This table lists 7 crystals that contain zirconium together with their volume per atom, density of states near the Fermi level and density, each computed with PBE as implemented in GPAW.

| crystal | volume per atom (Å³) | DOS within 0.2 eV of the Fermi level (states/eV per atom) | density (g/cm³) |
|---|---|---|---|
| ZrAl (CsCl type) | 19.392 | 1.140 | 5.061 |
| Zr4Al3 (P6/mmm) | 19.737 | 0.519 | 5.359 |
| ZrAl3 (Cu3Au type) | 17.277 | 0.458 | 4.137 |
| ZrMoTe8 (P422) | 30.301 | 0.323 | 6.620 |
| ZrHfSi4 (F222) | 16.459 | 0.318 | 6.424 |
| ZrTaVSi6 (P2) | 14.762 | 0.278 | 6.144 |
| Zr2TiC3 (I4/mmm) | 12.149 | 0.141 | 6.067 |

The highest density of states near the Fermi level in the table belongs to ZrAl (1.140 states/eV per atom), and the lowest to Zr2TiC3 (0.141 states/eV per atom). A higher density of states near the Fermi level is, for the most part, accompanied by a larger volume per atom. ZrAl and ZrMoTe8 run counter to this tendency. The density of states near the Fermi level of ZrAl (1.140 states/eV per atom) exceeds that of ZrMoTe8 (0.323 states/eV per atom), whereas the volume per atom of ZrAl (19.392 Å³) is smaller than that of ZrMoTe8 (30.301 Å³). Comparing ZrMoTe8 with ZrHfSi4, the density of states near the Fermi level is almost unchanged (0.323 states/eV per atom and 0.318 states/eV per atom), yet the volume per atom separates them clearly, with 30.301 Å³ and 16.459 Å³.